For 7 crystals with the rock-salt structure, volume per atom and isotopically pure lattice thermal conductivity at 300 K were calculated with PET-MAD-S 1.6+D3(BJ) in UPET 0.3.1. The table sums up what came out.

```
crystal  volume per atom (Å³)  lattice thermal conductivity at 300 K, single isotopes (W/(m K))
LiF                       7.8                                                              18.0
MgO                       9.1                                                              72.8
ZnO                       9.6                                                              13.6
NaF                      11.9                                                              24.2
SrO                      17.0                                                              15.1
MgTe                     25.7                                                               6.9
SrTe                     36.7                                                              11.2
```

Sorting by isotopically pure lattice thermal conductivity at 300 K mostly sorts by volume per atom in reverse: crystals with a higher isotopically pure lattice thermal conductivity at 300 K generally show a smaller volume per atom. Compare MgO with LiF: MgO has the higher isotopically pure lattice thermal conductivity at 300 K, 72.8 W/(m K) against 18.0 W/(m K), and still its volume per atom is larger, 9.1 Å³ against 7.8 Å³. The highest isotopically pure lattice thermal conductivity at 300 K in the table belongs to MgO, at 72.8 W/(m K), and the lowest to MgTe, at 6.9 W/(m K).